### Table of volume per atom, formation energy and density for crystals of space group Cmcm that contain oxygen

The table below gives the volume per atom, formation energy and density of 7 crystals of space group Cmcm that contain oxygen, calculated with r2SCAN in the unnamed code. Do not confuse the mean atomic mass with the calculated values. It is taken from the formula.

| crystal | volume per atom (Å³) | formation energy (eV/atom) | mean atomic mass (u) | density (g/cm³) |
|---|---|---|---|---|
| BaSr2O3 | 18.111 | -2.82 | 60.1 | 5.5 |
| BaZnO2 | 15.487 | -2.26 | 58.7 | 6.3 |
| NiPbO2 | 15.415 | -1.02 | 74.5 | 8.0 |
| SrMgO2 | 13.942 | -2.86 | 36.0 | 4.3 |
| MgVO3 | 13.863 | -2.81 | 24.6 | 3.0 |
| GdYCuO4 | 12.521 | -2.91 | 53.4 | 7.1 |
| MgGe2O5 | 10.571 | -2.06 | 31.2 | 4.9 |

Knowing the mean atomic mass of a crystal here tells you little about its formation energy. The formation energy runs from -2.91 eV/atom for GdYCuO4 up to -1.02 eV/atom for NiPbO2.